Table of minimum direct gaps for crystals that contain tin

Here are minimum direct gaps for 19 crystals that contain tin. The calculations used LDA (VWN) and were carried out in FLEUR MaX-R8.1. Before these calculations, all structures had been relaxed with PBE+D3(BJ). The column of mean atomic mass comes from the chemical formula alone.

```
crystal,minimum direct gap (eV),mean atomic mass (u)
CdSnS2 (R3m),0.66,73.81
MgSnO2 (I4mm),1.99,43.75
Sn3SeS5 (P3m1),1.00,66.16
Sn2SeS3 (Pmc2_1),0.69,68.76
SnO (Pmn2_1),1.87,67.35
SnS2 (Fd-3m),0.99,60.94
MgSnS2 (I4mm),1.22,51.78
ZnCd2SnO4 (Amm2),1.51,59.11
PtSnS4 (C2/m),1.16,73.67
MgSnO2 (P4mm),1.89,43.75
MgSnO2 (P4/nmm),1.75,43.75
ZnSnO2 (I4mm),1.23,54.02
SnPbO2 (P4mm),1.73,89.48
ZnSnO2 (P4/nmm),1.49,54.02
SnSeS (Cc),0.93,76.58
Sn2SeS3 (Cm),1.04,68.76
CdSnO2 (I4mm),0.86,65.78
BeSnS2 (Cm),2.06,47.96
PtSnSe2S2 (P2/m),0.47,89.31
```

- A higher mean atomic mass tends to go with a smaller minimum direct gap.
- Compare SnPbO2 with CdSnO2. The mean atomic mass of SnPbO2, 89.48 u, is higher than the 65.78 u of CdSnO2. The minimum direct gap of SnPbO2, 1.73 eV, is larger than the 0.86 eV of CdSnO2. This goes against the tendency.
- The minimum direct gap ranges from 0.47 eV for PtSnSe2S2 to 2.06 eV for BeSnS2.